**Calculated minimum direct gap and static permittivity of crystals of space group C2/m**

This brief covers 11 crystals of space group C2/m. Their minimum direct gap and static permittivity, as listed in the table, were calculated with PBEsol in Quantum ESPRESSO.

```
crystal    minimum direct gap (eV)  static relative permittivity
K2BrCl                       4.569                          5.30
LiGaSiO4                     3.559                         11.70
ZrIn2F6                      3.088                         25.33
Zn3CdF8                      3.039                          8.47
MgV2O6                       2.706                         11.68
MgCd2C3N6                    2.554                         11.14
GaAlN2                       2.305                         29.76
Ga2O3                        2.257                         11.84
V2ZnO6                       2.238                         23.69
YAl2InN4                     1.985                         31.56
YScAl2N4                     1.597                         36.32
```

Minimum direct gap and static permittivity broadly run against each other in this set, with a larger minimum direct gap usually matched by a lower static permittivity. ZrIn2F6 and MgCd2C3N6 run against this tendency. The minimum direct gap of ZrIn2F6 is larger (3.088 eV against 2.554 eV), yet its static permittivity is higher (25.33 against 11.14). The highest static permittivity in the table belongs to YScAl2N4 (36.32). The lowest belongs to K2BrCl (5.30). ZrIn2F6 and Zn3CdF8 have nearly the same minimum direct gap (3.088 eV and 3.039 eV) but clearly different values of static permittivity (25.33 and 8.47). For the 3 crystals that contain aluminium, the static permittivity averages 32.55. The remaining crystals average 13.64.